**Computed formation energy and density of states near the Fermi level for crystals that contain ruthenium**

The table lists the calculated formation energy and density of states near the Fermi level of 17 crystals that contain ruthenium, obtained at the RPBE level with SIESTA 5.4.2. The column of mean atomic masses derived from the formulas, not from the calculations.

| crystal | formation energy (eV/atom) | DOS within 0.2 eV of the Fermi level (states/eV per atom) | mean atomic mass (u) |
|---|---|---|---|
| AlCuIrRu (P4mm) | −0.180 | 0.9 | 96.0 |
| ZrRuPb2O6 (P4mm) | −1.701 | 0.3 | 70.3 |
| Ru2BSb (P2_1) | 0.223 | 0.8 | 83.7 |
| RuW (P4/mmm) | 0.063 | 1.0 | 142.5 |
| HfTiRuN3 (P3m1) | −1.009 | 0.5 | 61.6 |
| CuPtIrRu (P4mm) | −0.030 | 0.7 | 138.0 |
| Ru3Mo2 (R-3m) | 0.141 | 1.3 | 99.0 |
| NbIrRu2 (Heusler) | 0.118 | 2.1 | 121.8 |
| Pd4PtRuSi3 (Pm) | −0.538 | 0.4 | 89.6 |
| Ru3W2 (R-3m) | 0.163 | 1.2 | 134.2 |
| Ru4Si3Ge (Pm) | −0.412 | 0.7 | 70.1 |
| LaRuSi3 (I4mm) | −0.665 | 0.4 | 64.8 |
| TiCuRuW (P4mm) | 0.059 | 0.7 | 99.1 |
| TaRhRu2 (P4/mmm) | −0.335 | 1.0 | 121.5 |
| AgRu (WC type) | 0.591 | 1.0 | 104.5 |
| NbAlRu2 (Heusler) | −0.677 | 0.1 | 80.5 |
| Nb2Ru3 (R-3m) | 0.104 | 1.2 | 97.8 |

The highest density of states near the Fermi level belonged to NbIrRu2 (2.1 states/eV per atom), the lowest to NbAlRu2 (0.1 states/eV per atom). Broadly, the crystals with the higher densities of states near the Fermi level were also those with the higher formation energies. One exception was NbIrRu2 compared with AgRu. Its density of states near the Fermi level was higher, at 2.1 states/eV per atom versus 1.0 states/eV per atom, but its formation energy, at 0.118 eV/atom, was lower than the 0.591 eV/atom of AgRu. The mean density of states near the Fermi level was 1.2 states/eV per atom for the 3 crystals that contain iridium and 0.8 states/eV per atom for the remainder.